Listed below are 8 crystals that contain palladium together with their density, Poisson's ratio and longitudinal speed of sound, each obtained from an MEAM calculation in LAMMPS 22 Jul 2025.

| crystal | structure | density (g/cm³) | Poisson's ratio | longitudinal speed of sound (km/s) |
|---|---|---|---|---|
| Ni6Pd | Immm | 9.395 | 0.31 | 5.6 |
| Co3Pd | C2/m | 9.619 | 0.29 | 6.8 |
| Ni3Pd | Pmmn | 9.711 | 0.32 | 5.4 |
| Co5Pd3 | Amm2 | 10.125 | 0.29 | 6.7 |
| NiPd | P4/mmm | 10.447 | 0.34 | 5.1 |
| NiPd | C2/m | 10.482 | 0.35 | 5.1 |
| NiPd | P4/nmm | 10.578 | 0.34 | 5.1 |
| NiPd3 | Cu3Au type | 11.217 | 0.37 | 4.9 |

Crystals with a higher longitudinal speed of sound tend, on the whole, to have a lower Poisson's ratio.